**Computed density of states near the Fermi level, volume per atom and formation energy for crystals that contain titanium**

I ran PBEsol calculations in Quantum ESPRESSO for 11 crystals that contain titanium, and the table below gives the density of states near the Fermi level, volume per atom and formation energy that came out of them. The column with the mean atomic mass needs no calculation, as it is fixed by the formula.

```
crystal,structure,DOS within 0.2 eV of the Fermi level (states/eV per atom),mean atomic mass (u),volume per atom (Å³),formation energy (eV/atom)
Ti3W2MoSi3,I4mm,0.81,77,14.644,-0.2921
Ti4Cu3Ir,P4/mmm,1.18,72,14.093,-0.2842
TiNb,I4_1/amd,1.68,70,16.947,0.0304
TiWN2,R-3m,0.52,65,9.610,-1.0285
HfTiNbC3,I4mm,0.26,59,11.087,-0.8498
Ti2WCN2,P3m1,0.45,53,9.665,-1.1696
TiAlCu2,P4mm,0.62,50,13.366,-0.2082
Sr2TiRuO6,P4/mmm,0.34,42,11.803,-2.5926
TiSiGeC,P3m1,0.14,40,15.717,-0.0117
TiO,C2/m,0.39,32,10.452,-2.6702
Ti3CN2,Immm,0.35,31,9.483,-1.6628
```

The volume per atom ranges from 9.483 Å³ for Ti3CN2 up to 16.947 Å³ for TiNb. The volume per atom follows the formation energy fairly well, in the sense that crystals whose formation energy is higher mostly have a larger volume per atom too.

TiWN2 and Sr2TiRuO6 go against the trend. With a formation energy of -1.0285 eV/atom, TiWN2 lies above Sr2TiRuO6 at -2.5926 eV/atom, while its volume per atom is smaller, at 9.610 Å³ against 11.803 Å³. The same happens with TiAlCu2 and Ti3W2MoSi3. At -0.2082 eV/atom, TiAlCu2 has a higher formation energy than Ti3W2MoSi3 (-0.2921 eV/atom), but its volume per atom (13.366 Å³) is still smaller than that of Ti3W2MoSi3 (14.644 Å³). The mean volume per atom is 9.586 Å³ for the 3 crystals that contain nitrogen and 13.514 Å³ for all the others.